Listed below are the mean nearest-neighbour distance and minimum direct gap of 10 films with (110) faces. All values were obtained from r2SCAN calculations in the unnamed code.

| crystal | crystal structure | film | mean nearest-neighbour distance (Å) | minimum direct gap (eV) |
|---|---|---|---|---|
| HfSiO4(110) | I4_1/amd | 7.0 Å | 1.72 | 4.87 |
| GaN(110) | zinc blende | 8.0 Å | 1.90 | 2.01 |
| Ba2YNbO6(110) | Fm-3m | 8.9 Å | 2.15 | 2.74 |
| CdSiP2(110) | I-42d | 14.0 Å | 2.31 | 1.42 |
| ZnBeTe2(110) | I-42d | 8.3 Å | 2.46 | 2.64 |
| Cd2Ge2BiAs3(110) | – | 8 Å, Bi at the surface | 2.50 | 0.84 |
| NbRuSb(110) | half-Heusler | 8.7 Å | 2.54 | 0.35 |
| In2SbAs(110) | I-42d | 11.2 Å | 2.68 | 0.91 |
| ZrGeTe4(110) | Cmc2_1 | 7.7 Å | 2.72 | 0.57 |
| MgHgTe2(110) | I-42d | 13.7 Å | 2.77 | 1.66 |

HfSiO4(110) has the largest minimum direct gap of all entries, 4.87 eV, while NbRuSb(110) has the smallest minimum direct gap, 0.35 eV. With some exceptions, the crystals with a larger mean nearest-neighbour distance are those with a smaller minimum direct gap. Compared with Cd2Ge2BiAs3(110), MgHgTe2(110) has a larger mean nearest-neighbour distance (2.77 Å against 2.50 Å) and nevertheless a larger minimum direct gap (1.66 eV against 0.84 eV).